Calculated values: work function and density of states near the Fermi level of films that contain germanium

All values in the table were calculated with BLYP in VASP and give the work function and density of states near the Fermi level of 9 films that contain germanium. Prior to these calculations, the structures were relaxed with PBEsol.

```
crystal,crystal structure,film,work function (eV),DOS within 0.2 eV of the Fermi level (states/eV per atom)
CoGe(110),C2/m,10.6 Å,4.42,0.76
MoSiGe(110),I4mm,4.6 Å,3.86,0.72
TaGe2(0001),P6_222,11.2 Å,3.98,0.72
TiSiGe(110),F222,8.4 Å,3.70,0.57
HfPtGe2(100),Pmn2_1,7.6 Å,4.06,0.56
NiPdGe2(010),Pmc2_1,12.0 Å,4.03,0.47
SnGeSiC(11-20),R3m,5.6 Å,4.50,0.45
SiGeP2(010),Cm,8.6 Å,4.66,0.25
Cu2GeSe2S(010),Imm2,11.5 Å,4.63,0.19
```

The crystals with a larger work function mostly have a lower density of states near the Fermi level. Against this tendency, CoGe(110) has a larger work function than TiSiGe(110) (4.42 eV and 3.70 eV) and still a higher density of states near the Fermi level (0.76 states/eV per atom and 0.57 states/eV per atom).